Below are 12 crystals that contain bismuth. For each, elastic constant C12 and shear modulus were computed with LDA in SIESTA.

| crystal | structure | C12 (GPa) | shear modulus (GPa) |
|---|---|---|---|
| BiSbTeSe2 | R3m | 26.4 | 29 |
| YNiBi | half-Heusler | 50.2 | 61 |
| SnBi | rock salt | 17.5 | 24 |
| In2BiAs | P-4m2 | 28.4 | 19 |
| YPdBi | half-Heusler | 64.7 | 44 |
| In2BiP | P-4m2 | 30.7 | 20 |
| LiBiO3 | R3c | 51.2 | 64 |
| NaBiO3 | R3c | 68.8 | 54 |
| YPtBi | half-Heusler | 75.0 | 48 |
| BiSbSe3 | R3m | 29.2 | 30 |
| Ge2Bi2Se5 | P-3m1 | 26.9 | 35 |
| Bi2S3 | R-3m | 30.6 | 30 |

The elastic constant C12 ranges from 17.5 GPa for SnBi to 75.0 GPa for YPtBi. Crystals with a higher elastic constant C12 tend to have a higher shear modulus. In2BiP and Ge2Bi2Se5 go against this. In2BiP has the higher elastic constant C12 (30.7 GPa against 26.9 GPa) but the lower shear modulus (20 GPa against 35 GPa). Going down a group gives YNiBi 50.2 GPa, YPdBi 64.7 GPa, YPtBi 75.0 GPa. The elastic constant C12 goes up every time. The crystals that contain yttrium, 3 of them, have a mean elastic constant C12 of 63.3 GPa. For those that do not, it is 34.4 GPa.